Computed transverse speed of sound and elastic constant C12 across crystals of space group P-3m1

This table covers 13 crystals of space group P-3m1. Their transverse speed of sound and elastic constant C12 come from PET-OMat-S calculations run in UPET.

```
crystal       transverse speed of sound (km/s)  C12 (GPa)
Hf2VO6                                     3.6        150
Fe3Co4Ni2Ge3                               1.8        129
Hf2TaC3                                    3.7        126
NiCu2Ag                                    2.2        117
Co2CuAuSn2                                 1.5        117
Sc5TiN6                                    6.0         99
Hf2TiCrN4                                  3.6         89
CeAg2As2                                   2.0         47
KIrS2                                      2.6         42
CaGa2H2                                    2.7         40
HgPd2Se3                                   1.4         35
NaLi2LaP2                                  3.5         26
MnFeTe2                                    2.3         18
```

The highest elastic constant C12 in the table belongs to Hf2VO6, at 150 GPa, and the lowest to MnFeTe2, at 18 GPa. Sorting by the elastic constant C12 leaves the transverse speed of sound without a clear pattern. Of the crystals listed, 3 contain hafnium. Their mean elastic constant C12 is 122 GPa, while that of the others is 67 GPa.